# Calculated volume per atom and formation energy of crystals that contain selenium

The table below lists the volume per atom and formation energy of 14 crystals that contain selenium, which I calculated with SevenNet-0 in SevenNet. The column with the mean atomic mass needs no calculation, since the formula already fixes it.

| crystal | structure | mean atomic mass (u) | volume per atom (Å³) | formation energy (eV/atom) |
|---|---|---|---|---|
| K2SeBr6 | Fm-3m | 70.73 | 34.048 | -1.02 |
| ScBiSb2Te3Se3 | Pm | 111.72 | 31.976 | -0.54 |
| Pb4Te2SeS | C2/m | 149.38 | 31.955 | -0.49 |
| Mg2TeSe | Pmn2_1 | 63.80 | 30.434 | -1.06 |
| Sn8Te3Se3S2 | Pmm2 | 102.09 | 29.860 | -0.36 |
| Pb4Se3S | Pm-3m | 137.22 | 29.328 | -0.56 |
| Pb2SeS | Pmn2_1 | 131.36 | 28.610 | -0.55 |
| Cs2Ni2PdSe4 | C2/m | 89.50 | 28.509 | -0.69 |
| Cd2SeS | P6_3mc | 83.96 | 28.093 | -0.63 |
| Cd2SeS | Cc | 83.96 | 28.059 | -0.63 |
| Zr4Se3S5 | Cm | 63.51 | 24.959 | -1.43 |
| Mg5Se2S3 | Cm | 37.56 | 24.601 | -1.35 |
| CuBiSeO | P4/nmm | 91.87 | 17.672 | -0.68 |
| Zr2SeN | P4/mmm | 68.86 | 16.322 | -0.97 |

Of the crystals in the table, Sn8Te3Se3S2 has the highest formation energy (-0.36 eV/atom) and Zr4Se3S5 the lowest (-1.43 eV/atom). As a rough rule, the higher the formation energy, the higher the mean atomic mass, with some exceptions. I would point to Sn8Te3Se3S2 and Pb4Se3S as a case that goes against this. Although Sn8Te3Se3S2 has the higher formation energy (-0.36 eV/atom, compared with -0.56 eV/atom), its mean atomic mass (102.09 u) is lower than that of Pb4Se3S (137.22 u). Of the crystals in the table, 3 contain lead. Their mean formation energy is -0.53 eV/atom, against -0.85 eV/atom for the remaining ones. Whether all of these crystals can actually be made is not something these calculations reveal, and some are known only on paper.